Ionisation energy, mean nearest-neighbour distance and electron affinity computed for films that contain nitrogen

Using VASP at the PBE level, we obtain the ionisation energy, mean nearest-neighbour distance and electron affinity for 8 films that contain nitrogen. The table below summarizes them.

| crystal | crystal structure | film | ionisation energy (eV) | mean nearest-neighbour distance (Å) | electron affinity (eV) |
|---|---|---|---|---|---|
| AlGa2P2N(010) | – | 12 Å, N at the surface | 4.9 | 2.1519 | 4.9 |
| LuSc2N3(010) | Immm | 9.2 Å | 3.4 | 2.2278 | 3.2 |
| Sc2AlN3(10-10) | P-3m1 | 8.1 Å | 3.9 | 2.0101 | 3.1 |
| AlBN2(010) | Cm | 5.4 Å | 5.1 | 1.5662 | 3.0 |
| YScN2(100) | – | 8 Å, Y at the surface | 2.8 | 2.1966 | 2.8 |
| MgSiN2(100) | Pna2_1 | 5.3 Å | 4.8 | 1.7502 | 2.5 |
| ScAlN2(11-20) | R3m | 11.5 Å | 4.1 | 1.9310 | 2.2 |
| Ca2NCl(11-20) | P-3m1 | 3.6 Å | 2.7 | 2.3281 | 1.9 |

The ionisation energy spans a range from 2.7 eV for Ca2NCl(11-20) to 5.1 eV for AlBN2(010). The table shows a general tendency for the mean nearest-neighbour distance to drop as the ionisation energy grows. AlGa2P2N(010) and ScAlN2(11-20) depart from the trend. With an ionisation energy of 4.9 eV, AlGa2P2N(010) exceeds ScAlN2(11-20) (4.1 eV), yet the mean nearest-neighbour distance of AlGa2P2N(010), 2.1519 Å, is larger than that of ScAlN2(11-20), 1.9310 Å. The mean ionisation energy is 4.5 eV among the 4 crystals that contain aluminium and 3.4 eV among the others.